Calculated elastic constant C13 and bulk modulus for crystals that contain palladium

For 13 crystals that contain palladium the table gives elastic constant C13 and bulk modulus. The numbers were calculated with MACE-MPA-0, run in MACE. No calculation is needed for the mean atomic mass, since the formula fixes it.

<table>
<tr><th>crystal</th><th>structure</th><th>mean atomic mass (u)</th><th>C13 (GPa)</th><th>bulk modulus (GPa)</th></tr>
<tr><td>NiPdBi2</td><td>P-3m1</td><td>146</td><td>58.1</td><td>80</td></tr>
<tr><td>Au3Pd3Sn2</td><td>P-6m2</td><td>143</td><td>101.2</td><td>117</td></tr>
<tr><td>FePd6Pt</td><td>P4/mmm</td><td>111</td><td>148.4</td><td>176</td></tr>
<tr><td>PdPtSi</td><td>P3m1</td><td>110</td><td>134.1</td><td>162</td></tr>
<tr><td>NiPdSn4</td><td>P4/mmm</td><td>107</td><td>51.0</td><td>76</td></tr>
<tr><td>CoPd2IrGe2</td><td>P4/nmm</td><td>102</td><td>125.6</td><td>155</td></tr>
<tr><td>V3Cd8Pd</td><td>P4/mmm</td><td>97</td><td>60.7</td><td>70</td></tr>
<tr><td>Al2Pd9Ge</td><td>P4/mmm</td><td>90</td><td>127.3</td><td>151</td></tr>
<tr><td>Pd6Si2Ge</td><td>P-6</td><td>85</td><td>142.4</td><td>161</td></tr>
<tr><td>CoPdGe</td><td>P3m1</td><td>79</td><td>105.9</td><td>131</td></tr>
<tr><td>Co3Pd</td><td>P-6m2</td><td>71</td><td>104.4</td><td>190</td></tr>
<tr><td>Mn3Ni2Pd2</td><td>R3m</td><td>71</td><td>81.9</td><td>143</td></tr>
<tr><td>Co4Pd</td><td>I4/mmm</td><td>68</td><td>162.2</td><td>192</td></tr>
</table>

The bulk modulus spans from V3Cd8Pd, at 70 GPa, to Co4Pd, at 192 GPa. As the bulk modulus goes up, the elastic constant C13 mostly goes up with it. The trend fails for Co3Pd and Al2Pd9Ge. Co3Pd leads in bulk modulus, 190 GPa to 151 GPa, and yet its elastic constant C13 of 104.4 GPa is lower than the 127.3 GPa of Al2Pd9Ge. The bulk modulus barely separates Co3Pd (190 GPa) from Co4Pd (192 GPa). The elastic constant C13 does: 104.4 GPa against 162.2 GPa. Split the table: the 3 crystals that contain nickel average 100 GPa in bulk modulus, the remaining ones 150 GPa.